**Computed elastic constant C12 and formation energy for crystals with the half-Heusler structure that contain silicon**

Below are the elastic constant C12 and formation energy of 8 crystals with the half-Heusler structure that contain silicon, obtained from r2SCAN calculations in the unnamed plane-wave code.

| crystal | C12 (GPa) | formation energy (eV/atom) |
|---|---|---|
| TiNiSi | 108.57 | −0.82 |
| ZrPtSi | 128.33 | −1.15 |
| VCoSi | 134.90 | −0.54 |
| HfPtSi | 137.55 | −1.11 |
| CoPtSi | 138.39 | −0.50 |
| TaNiSi | 150.34 | −0.36 |
| VRuSi | 178.77 | −0.31 |
| NiRuSi | 200.46 | 0.04 |

Crystals with a higher elastic constant C12 tend to have a higher formation energy as well. ZrPtSi is an exception: its elastic constant C12 is higher than that of TiNiSi (128.33 GPa against 108.57 GPa), yet its formation energy is lower (−1.15 eV/atom against −0.82 eV/atom).